Below are LDA results for 20 films that contain copper. The calculations were run in CP2K 2026.2 and give the work function and density of states near the Fermi level of each crystal. All calculations start from structures that PBEsol had already relaxed.

<table>
<tr><th>crystal</th><th>crystal structure</th><th>film</th><th>work function (eV)</th><th>DOS within 0.2 eV of the Fermi level (states/eV per atom)</th></tr>
<tr><td>Cu3SO2(101)</td><td>–</td><td>8 Å, S at the surface</td><td>5.46</td><td>0.5</td></tr>
<tr><td>NiCu(10-10)</td><td>R-3m</td><td>6.4 Å</td><td>5.11</td><td>1.2</td></tr>
<tr><td>NiCuSe2S2(110)</td><td>P2/m</td><td>11.6 Å</td><td>5.09</td><td>0.6</td></tr>
<tr><td>CoCu2(001)</td><td>I4/mmm</td><td>5.5 Å</td><td>5.08</td><td>0.9</td></tr>
<tr><td>CoCu3(110)</td><td>P4/mmm</td><td>3.5 Å</td><td>5.03</td><td>0.7</td></tr>
<tr><td>Cu2AgSn(001)</td><td>Cmcm</td><td>11.0 Å</td><td>4.82</td><td>0.3</td></tr>
<tr><td>CoCu2Ag(11-20)</td><td>P3m1</td><td>3.9 Å</td><td>4.78</td><td>0.7</td></tr>
<tr><td>CuAg2Sn(100)</td><td>Pmn2_1</td><td>4.6 Å</td><td>4.77</td><td>0.5</td></tr>
<tr><td>Al3NiCu(11-20)</td><td>P3m1</td><td>8.1 Å</td><td>4.76</td><td>0.3</td></tr>
<tr><td>AlCu4(10-11)</td><td>R-3m</td><td>9.0 Å</td><td>4.57</td><td>0.3</td></tr>
<tr><td>Ti2CuAg(110)</td><td>P4mm</td><td>8.9 Å</td><td>4.56</td><td>0.9</td></tr>
<tr><td>Al3Cu2(101)</td><td>I4/mmm</td><td>8.2 Å</td><td>4.54</td><td>0.4</td></tr>
<tr><td>Al2Cu3Sn(100)</td><td>–</td><td>11 Å, Sn at the surface</td><td>4.44</td><td>0.3</td></tr>
<tr><td>Al2InCu3(100)</td><td>–</td><td>11 Å, In at the surface</td><td>4.42</td><td>0.3</td></tr>
<tr><td>Al6Cu(100)</td><td>C2/m</td><td>16.8 Å</td><td>4.28</td><td>0.4</td></tr>
<tr><td>Al2Cu(100)</td><td>C2/m</td><td>8.0 Å</td><td>4.27</td><td>0.4</td></tr>
<tr><td>AlCu(11-20)</td><td>WC type</td><td>8.3 Å</td><td>4.25</td><td>0.4</td></tr>
<tr><td>Zr2Cu(110)</td><td>I4/mmm</td><td>9.0 Å</td><td>4.17</td><td>1.3</td></tr>
<tr><td>In4Cu(110)</td><td>Ccce</td><td>8.2 Å</td><td>4.16</td><td>0.5</td></tr>
<tr><td>Zr4CuAg(100)</td><td>C2/m</td><td>17.1 Å</td><td>4.14</td><td>1.1</td></tr>
</table>

No clear trend links the work function to the density of states near the Fermi level here. The work function of Cu3SO2(101) is the largest in this set, at 5.46 eV. At the other end, Zr4CuAg(100) has a work function of 4.14 eV.